Table of band gaps for crystals that contain germanium

None of the numbers below were measured. The band gaps of these 6 crystals that contain germanium were calculated with r2SCAN+D3(BJ) in GPAW. The structures themselves were not relaxed in these calculations. That step had been done earlier with PBE. The mean atomic mass is not a calculated result. It follows directly from each crystal's formula.

```
crystal	structure	mean atomic mass (u)	band gap (eV)
GeO2	P3_221	34.88	3.8
CdGePN	P3m1	57.51	0.7
CdGeAsN	P3m1	68.49	0.2
GeSe2	I-42d	76.86	1.9
CdGeSbN	P3m1	80.20	0.0
CdGeBiN	P3m1	102.01	0.0
```

Look down the table and a trend appears: crystals whose mean atomic mass is higher usually have a band gap that is smaller. GeSe2 and CdGePN go against this trend. GeSe2 has the higher mean atomic mass (76.86 u against 57.51 u), yet its band gap is larger, at 1.9 eV against 0.7 eV.